## Table of distance to the site's neighbours and change in volume per atom for point defects in crystals that contain nitrogen

The distance to the site's neighbours and change in volume per atom given here for 17 point defects in crystals that contain nitrogen are calculated values (MACE-MPA-0, MACE).

| crystal | crystal structure | defect | mean distance to neighbours (Å) | change in volume (%) |
|---|---|---|---|---|
| Ta2NbN3 | P-62m | Sb-doped, cell of 36 atoms | 2.26 | 1.2 |
| TiHgN2 | P3m1 | O-doped, cell of 36 atoms | 2.21 | 0.5 |
| HfTi4N5 | I4/m | 25% Zr | 2.21 | 0.3 |
| GaN | zinc blende | As-doped, cell of 32 atoms | 1.90 | 0.4 |
| Al3P2N | C222 | C-doped, cell of 24 atoms | 1.97 | 1.0 |
| ZrHf2TiN4 | Pmmm | O-doped, cell of 32 atoms | 2.34 | 0.4 |
| HfTiN2 | P4/mmm | 6.25% C | 2.16 | 0.3 |
| Y2Sc2InN5 | R3m | C-doped, cell of 30 atoms | 2.39 | 0.9 |
| Si3N4 | P6_3/m | Ga-doped, cell of 28 atoms | 1.88 | 1.8 |
| AlIn5N6 | P3m1 | As-doped, cell of 48 atoms | 2.49 | 2.6 |
| Ti5CN4 | I4/m | 6.67% Mn | 2.10 | -1.1 |
| Nb5C2N3 | P-6m2 | 5% Ti | 2.25 | -0.4 |
| ZnSiN2 | R3m | C-doped, cell of 28 atoms | 1.75 | 0.5 |
| ScGaN2 | R-3m | Zn-doped, +1% biaxial strain in the (0001) plane, cell of 28 atoms | 2.25 | 0.2 |
| TiMoN2 | P-6 | 16.7% Hf | 2.15 | 2.4 |
| Li16Nb2N8O | R-3 | S-doped, cell of 27 atoms | 2.38 | 6.5 |
| Ti4AlN3 | P6_3/mmc | 25% Ge | 2.86 | -0.3 |

Ti4AlN3 with 25% Ge has the largest distance to the site's neighbours of all entries, 2.86 Å, while C-doped ZnSiN2 has the smallest distance to the site's neighbours, 1.75 Å. Sorting the crystals by distance to the site's neighbours does not produce any clear ordering in change in volume per atom.